The table lists density of states near the Fermi level and surface energy for 12 films with (0001) faces, calculated with PBE in FLEUR.

| crystal | crystal structure | film | DOS within 0.2 eV of the Fermi level (states/eV per atom) | surface energy (J/m²) |
|---|---|---|---|---|
| Cs(0001) | hcp | 8.8 Å | 1.2 | 0.068 |
| Al3In(0001) | P6_3/mmc | 12.8 Å | 0.5 | 0.497 |
| In3Pd2(0001) | P-3m1 | 11.3 Å | 0.5 | 0.849 |
| Pd(0001) | hcp | 18.5 Å | 2.4 | 1.256 |
| Cu(0001) | hcp | 6.4 Å | 0.4 | 1.273 |
| AlCo2Si2(0001) | P-3m1 | 9.3 Å | 0.3 | 1.597 |
| Zr(0001) | P6/mmm | 8.4 Å | 1.4 | 2.019 |
| Ti(0001) | P6/mmm | 10.4 Å | 1.4 | 2.479 |
| Re(0001) | P6_3/mmc | 4.5 Å | 0.9 | 2.603 |
| Fe3Co2(0001) | R-3m | 8.2 Å | 0.8 | 2.618 |
| Ru(0001) | hcp | 8.6 Å | 1.3 | 2.670 |
| NbMo2(0001) | CdI2 type | 8.4 Å | 1.0 | 3.106 |

No clear trend links density of states near the Fermi level to surface energy in this table.